## Films that contain silicon: mean nearest-neighbour distance, work function and density of states near the Fermi level

We report mean nearest-neighbour distance, work function and density of states near the Fermi level of 10 films that contain silicon, all computed with LDA using GPAW.

| crystal | crystal structure | film | mean nearest-neighbour distance (Å) | work function (eV) | DOS within 0.2 eV of the Fermi level (states/eV per atom) |
|---|---|---|---|---|---|
| SiC(001) | rock salt | 16.2 Å | 2.00 | 4.8 | 0.204 |
| Si2GeC(11-20) | R3m | 10.0 Å | 2.00 | 4.7 | 0.319 |
| SiGe2C(11-20) | R3m | 7.1 Å | 2.05 | 4.7 | 0.235 |
| Si3Ge2C(11-20) | P3m1 | 5.4 Å | 2.14 | 5.0 | 0.412 |
| TiSi2(001) | Cmcm | 10.6 Å | 2.45 | 4.6 | 0.327 |
| TiSi(010) | Pnma | 3.6 Å | 2.45 | 4.5 | 0.907 |
| LiZrSiP(100) | P4/nmm | 5.3 Å | 2.47 | 4.3 | 0.716 |
| PtW3Si3Ge2(100) | – | 12 Å, Pt at the surface | 2.50 | 4.9 | 0.558 |
| ZrTiSi2(010) | P2_1/m | 3.7 Å | 2.50 | 4.3 | 0.748 |
| TiTaSi2Ge2(110) | F222 | 4.2 Å | 2.50 | 4.7 | 0.402 |

Crystals with a larger mean nearest-neighbour distance mostly have a higher density of states near the Fermi level as well. Compared with TiSi(010), TiTaSi2Ge2(110) has a larger mean nearest-neighbour distance, 2.50 Å against 2.45 Å, but a lower density of states near the Fermi level, 0.402 states/eV per atom against 0.907 states/eV per atom.